## Films with (11-20) faces: band gap, electron affinity and ionisation energy

Values: band gap, electron affinity and ionisation energy of 10 films with (11-20) faces, obtained from revTPSS calculations run in VASP. Structures: relaxed with PBEsol before these calculations.

| crystal | crystal structure | film | band gap (eV) | electron affinity (eV) | ionisation energy (eV) |
|---|---|---|---|---|---|
| SrCdF4(11-20) | R-3m | 7.9 Å | 4.3 | 2.329 | 6.66 |
| AlInTeC(11-20) | R3m | 7.7 Å | 1.1 | 3.812 | 4.89 |
| Ge2TeS(11-20) | R3m | 4.0 Å | 1.0 | 3.933 | 4.91 |
| CsRbH2(11-20) | R-3m | 10.7 Å | 2.5 | 0.662 | 3.16 |
| SnPbSe2(11-20) | R-3m | 8.5 Å | 0.9 | 3.677 | 4.54 |
| AlBP2(11-20) | R3m | 8.8 Å | 0.5 | 4.627 | 5.12 |
| AsP(11-20) | R3m | 9.1 Å | 0.2 | 4.752 | 4.98 |
| AlGaInAs3(11-20) | P3m1 | 4.1 Å | 1.7 | 3.613 | 5.35 |
| AlGaInSb3(11-20) | P3m1 | 8.9 Å | 0.7 | 3.991 | 4.70 |
| Y2O3(11-20) | P-3m1 | 7.3 Å | 2.9 | 1.337 | 4.28 |

Crystals with a larger band gap mostly have a smaller electron affinity. The trend fails for SrCdF4(11-20) against CsRbH2(11-20). With the larger band gap (4.3 eV against 2.5 eV), SrCdF4(11-20) has the larger electron affinity (2.329 eV against 0.662 eV). AsP(11-20) has the largest electron affinity in the table, 4.752 eV, and CsRbH2(11-20) the smallest, 0.662 eV. The 4 crystals that contain aluminium average 4.011 eV in electron affinity, the others 2.782 eV.